This table holds volume per atom and lattice parameter c for 10 crystals of the WC type that contain molybdenum. The values come from PBEsol calculations run in VASP.

```
crystal  volume per atom (Å³)  c (Å)
RhMo                     14.3   4.40
NiMo                     13.0   4.24
MoGe                     15.6   3.57
MoC                      10.2   2.81
PtMo                     15.0   4.48
MoP                      14.1   3.17
CoMo                     12.8   4.16
AgMo                     15.9   4.89
MoB                      11.2   2.98
IrMo                     14.6   4.43
```

There is a tendency for the volume per atom to be larger in crystals whose lattice parameter c is larger. Compare RhMo with MoGe. With 4.40 Å, RhMo has a larger lattice parameter c than MoGe (3.57 Å), and still its volume per atom of 14.3 Å³ is smaller than that of MoGe, which is 15.6 Å³. Another case that does not fit is CoMo compared with MoP. With 4.16 Å, CoMo has a larger lattice parameter c than MoP with 3.17 Å, and still the volume per atom of CoMo (12.8 Å³) is smaller than that of MoP (14.1 Å³). AgMo tops the table in volume per atom with 15.9 Å³, while MoC comes last with 10.2 Å³.